## Results for crystals of space group P1: band gaps

Below you will find band gaps of 13 crystals of space group P1. The numbers come from WC calculations run in GPAW. Before these calculations, the structures were relaxed with a different method, r2SCAN. Mean atomic mass is listed for reference only. It comes from the formula, not from the calculations.

```
crystal        band gap (eV)  mean atomic mass (u)
Si2GeSnO8               3.29                  31.3
Zn4Si3GeN8              3.08                  33.2
SiGe3N4O2               3.35                  33.4
Y2Sc4AlGaN8             0.49                  35.4
Sc2TaNbO8               3.07                  41.0
Cd4Si3GeN8              1.41                  44.9
Zn2Ag4Si2S5O3           0.80                  51.7
Al2GaSbAsP              1.07                  58.6
Si3Ge2Sn2PbC4           0.00                  60.2
Cu2HgGeS4               0.00                  66.1
Pb2BiSb3S6O6            0.65                  70.9
PbBiSbS3O3              0.61                  75.8
GaIn5As2P4              0.24                  76.5
```

In most cases a larger band gap goes along with a lower mean atomic mass. Al2GaSbAsP goes against this: its band gap is larger than that of Y2Sc4AlGaN8 (1.07 eV against 0.49 eV), yet its mean atomic mass is higher (58.6 u against 35.4 u). Taking the 4 crystals that contain sulfur as one group, their mean band gap is 0.52 eV, while the rest of the table averages 1.78 eV.